Calculations with LDA in Quantum ESPRESSO 7.5 provided the densities of states near the Fermi level of 7 crystals that contain tellurium, which are listed in the table below. The crystal structures used in these calculations had previously been relaxed with r2SCAN+D3(BJ). The column with the mean atomic mass is derived from the formula and not from any calculation.

```
crystal    structure  mean atomic mass (u)  DOS within 0.2 eV of the Fermi level (states/eV per atom)
HfTe2           R-3m                   145                                                       0.26
HfWTe2Se2      P-6m2                   129                                                       0.36
HfTeSe          C2/m                   128                                                       0.13
In2Te3          R-3m                   122                                                       0.32
TiWTe2Se2      P-6m2                   107                                                       0.40
Ga2GeTe4        R-3m                   103                                                       0.47
Ti2PTe2         R-3m                    76                                                       0.46
```

The density of states near the Fermi level ranges from 0.13 states/eV per atom for HfTeSe to 0.47 states/eV per atom for Ga2GeTe4. The mean atomic mass and the density of states near the Fermi level tend to move in opposite directions: where the mean atomic mass is higher, the density of states near the Fermi level is mostly lower.

One counterexample is HfTe2, whose mean atomic mass of 145 u is higher than that of HfTeSe (128 u). Its density of states near the Fermi level of 0.26 states/eV per atom is nevertheless higher than the 0.13 states/eV per atom found for HfTeSe. The 3 crystals that contain hafnium have a mean density of states near the Fermi level of 0.25 states/eV per atom, while the others average 0.41 states/eV per atom. The density of states near the Fermi level of HfWTe2Se2 is 0.36 states/eV per atom and that of HfTeSe is 0.13 states/eV per atom, a clear difference, even though their mean atomic mass is nearly equal at 129 u and 128 u.